A comparison of density, Fermi velocity, lattice parameter a and density of states near the Fermi level for crystals with the rock-salt structure

Using MS2 in VASP, the density, Fermi velocity, lattice parameter a and density of states near the Fermi level were calculated for 9 crystals with the rock-salt structure, and these values make up the table below.

| crystal | density (g/cm³) | mean Fermi velocity (×10⁵ m/s) | a (Å) | DOS within 0.2 eV of the Fermi level (states/eV per atom) |
|---|---|---|---|---|
| ErAs | 8.572 | 0.55 | 5.7253 | 3.5 |
| LaTe | 6.666 | 7.06 | 6.4275 | 0.6 |
| TaO | 14.787 | 8.20 | 4.4558 | 0.6 |
| ThS | 9.601 | 6.43 | 5.6743 | 0.6 |
| ThN | 12.109 | 7.49 | 5.1295 | 0.5 |
| TiN | 5.414 | 7.35 | 4.2342 | 0.4 |
| ZrN | 7.297 | 10.44 | 4.5756 | 0.3 |
| HfN | 14.069 | 11.07 | 4.4959 | 0.3 |
| CdSe | 6.990 | 3.46 | 5.6656 | 0.2 |

The Fermi velocity ranges from 0.55 ×10⁵ m/s for ErAs, which has the lowest Fermi velocity, up to 11.07 ×10⁵ m/s for HfN, which has the highest Fermi velocity. The Fermi velocity and the lattice parameter a appear to be inversely linked, since a higher Fermi velocity generally comes with a smaller lattice parameter a in this set.

When ZrN and TiN are compared, the tendency is reversed: ZrN has the higher Fermi velocity, 10.44 ×10⁵ m/s against 7.35 ×10⁵ m/s, yet its lattice parameter a is larger, 4.5756 Å against 4.2342 Å. A mean Fermi velocity of 9.09 ×10⁵ m/s is found for the 4 crystals that contain nitrogen, against 5.14 ×10⁵ m/s for all the others. For the series TiN 7.35 ×10⁵ m/s, ZrN 10.44 ×10⁵ m/s, HfN 11.07 ×10⁵ m/s, in which a single element moves down its group of the periodic table, each step brings an increase in Fermi velocity.